## Point defects in crystals that contain nitrogen: maximum atomic spin moment and maximum gap near the Fermi level

Calculations with PBEsol in VASP 6.6.1 give the maximum atomic spin moment and maximum gap near the Fermi level of 10 point defects in crystals that contain nitrogen, collected in the table below.

| crystal | crystal structure | defect | max. spin moment of an atom (μB) | max. gap near the Fermi level (eV) |
|---|---|---|---|---|
| AlN | zinc blende | N interstitial, cell of 55 atoms | 0.430 | 1.07 |
| GaAl3N4 | Pm | N interstitial, cell of 33 atoms | 0.388 | 1.76 |
| NaNO2 | Imm2 | S-doped, cell of 32 atoms | 0.303 | 1.34 |
| ZnSiN2 | P3m1 | Cu interstitial, cell of 37 atoms | 0.229 | 0.71 |
| Sr2CN2Cl2 | C2/m | 12.5% S | 0.192 | 2.15 |
| AlGaB2N4 | Amm2 | N vacancy (next to 2 B), cell of 31 atoms | 0.140 | 1.95 |
| Sr2BBrN2 | R-3m | N vacancy, cell of 23 atoms | 0.072 | 2.71 |
| Ge3N4 | I-43d | Ga-doped, cell of 28 atoms | 0.066 | 1.77 |
| ScN | zinc blende | 3.7% Mg | 0.055 | 2.34 |
| Si3N4 | I-43d | 4.17% Al | 0.053 | 3.89 |

The N interstitial in AlN tops the list for maximum atomic spin moment with 0.430 μB, while Si3N4 with 4.17% Al comes last with 0.053 μB. Where the maximum gap near the Fermi level is larger, the maximum atomic spin moment is mostly smaller. The N interstitial in GaAl3N4 and the Cu interstitial in ZnSiN2 go against this tendency. The N interstitial in GaAl3N4 has the larger maximum gap near the Fermi level (1.76 eV against 0.71 eV), yet its maximum atomic spin moment is larger than that of the Cu interstitial in ZnSiN2: 0.388 μB compared with 0.229 μB. Likewise, the maximum gap near the Fermi level of Sr2CN2Cl2 with 12.5% S is larger than that of Ga-doped Ge3N4, 2.15 eV compared with 1.77 eV, and still its maximum atomic spin moment is larger: 0.192 μB for Sr2CN2Cl2 with 12.5% S, 0.066 μB for Ga-doped Ge3N4. For maximum atomic spin moment, the 3 crystals that contain aluminium average 0.319 μB, against 0.139 μB for the others.